This exercise uses calculated data for 9 crystals of space group Pmc2_1. The table gives Young's modulus, mean nearest-neighbour distance, bulk modulus and minimum optical phonon frequency, obtained with SevenNet-0 in SevenNet 0.13.0.

```
crystal,Young's modulus (GPa),mean nearest-neighbour distance (Å),bulk modulus (GPa),min. optical phonon at Γ (cm⁻¹)
YHfCoNi,58.24,2.6432,111.0,72
YTiCoNi,56.88,2.5617,109.5,52
ZrTiSi2,171.72,2.5389,143.5,112
TiWSi2,143.32,2.5270,197.3,90
Al2CoCu,103.32,2.4618,129.4,92
VWSi2,127.25,2.4461,194.2,86
Ir4Si3Ge,79.24,2.4230,131.4,42
HfCo2MoSi2,160.25,2.3956,223.3,91
Ni4Si3Ge,102.34,2.3090,156.2,68
```

Next we compare the minimum optical phonon frequency with the Young's modulus. Crystals with a higher minimum optical phonon frequency mostly have a higher Young's modulus as well. Al2CoCu and TiWSi2 run against this tendency. Although Al2CoCu has the higher minimum optical phonon frequency (92 cm⁻¹, compared with 90 cm⁻¹ for TiWSi2), its Young's modulus of 103.32 GPa is lower than the 143.32 GPa of TiWSi2. Compare Al2CoCu and HfCo2MoSi2. Their minimum optical phonon frequencies are nearly equal, 92 cm⁻¹ and 91 cm⁻¹. Their Young's moduli differ clearly, 103.32 GPa against 160.25 GPa. Calculations of this kind do not tell us whether all of these crystals can be made. Some of them exist only on paper.